The workflow computed minimum direct gaps for 7 crystals of four elements. It used HSEsol as the method and VASP as the program. The results are collected in the following table. The calculations start from structures that had already been relaxed with r2SCAN. The column for mean atomic mass does not come from the calculations. It is derived from the formula of each crystal.

\begin{tabular}{lrrr}
\hline
crystal & structure & minimum direct gap (eV) & mean atomic mass (u) \\
\hline
AlGa2In3Sb6 & Cm & 0.41 & 103 \\
AlGa2In3As6 & Cm & 0.76 & 80 \\
Ti2SnPb3O9 & Cm & 3.77 & 65 \\
AlGa2In3P6 & Cm & 1.78 & 58 \\
LaYAl2O6 & P-3m1 & 5.30 & 38 \\
MgAl2SnO6 & R32 & 3.22 & 29 \\
Al2GaB3N6 & P3m1 & 5.15 & 20 \\
\hline
\end{tabular}

Crystals with a higher mean atomic mass mostly have a smaller minimum direct gap. The tendency does not hold for every pair. For Ti2SnPb3O9, the mean atomic mass is higher than for AlGa2In3P6 (65 u and 58 u), but the minimum direct gap is larger (3.77 eV and 1.78 eV). The minimum direct gap ranges from 0.41 eV for AlGa2In3Sb6 to 5.30 eV for LaYAl2O6.